## A table of densities of states near the Fermi level for crystals of four elements

The table below lists the densities of states near the Fermi level of 11 crystals of four elements, calculated with PW91 in SIESTA. Before these calculations, the structures had been relaxed with a different method, PBEsol. The formula alone determines the mean atomic mass, so that column is not a result of the calculations.

| crystal | structure | DOS within 0.2 eV of the Fermi level (states/eV per atom) | mean atomic mass (u) |
|---|---|---|---|
| Ba2TaBiO6 | P4/mmm | 0.093 | 76.1 |
| AlBPN | Pmm2 | 0.161 | 20.7 |
| KScNb2O6 | Amm2 | 0.327 | 36.6 |
| Sr2NbSnO6 | P4/m | 0.329 | 48.3 |
| Y2Mn2S3O3 | P-4m2 | 0.357 | 43.2 |
| TaNb2CN2 | P-6m2 | 0.395 | 67.8 |
| BaSrRu2O6 | Imm2 | 0.412 | 52.3 |
| Hf2Ti2VN5 | I4/mmm | 0.480 | 57.4 |
| NbVCS | R3m | 0.532 | 47.0 |
| NbVPC | R3m | 0.577 | 46.7 |
| NaSr2NbS6 | Fm-3m | 0.783 | 48.3 |

The density of states near the Fermi level ranges from 0.093 states/eV per atom for Ba2TaBiO6 up to 0.783 states/eV per atom for NaSr2NbS6. Knowing the mean atomic mass of a crystal here tells you little about its density of states near the Fermi level. Take the 3 crystals that contain sulfur. Their mean density of states near the Fermi level is 0.557 states/eV per atom, against 0.347 states/eV per atom for the others.